What follows are the calculated maximum atomic spin moments of 6 crystals of two elements. The method was AM05, and the program was Elk. These calculations start from structures relaxed with PBE. The mean atomic mass comes from the formula alone, not from the calculations.

```
crystal,structure,mean atomic mass (u),max. spin moment of an atom (μB)
IrRu,CsCl type,146.64,0.00
Fe3Pt,Cu3Au type,90.65,2.76
MnGa,P4/mmm,62.33,2.53
MnS,I-4m2,43.50,4.00
TiSi2,fluorite,34.68,0.00
CrN,rock salt,33.00,2.07
```

In this table, the mean atomic mass and the maximum atomic spin moment show no clear relation.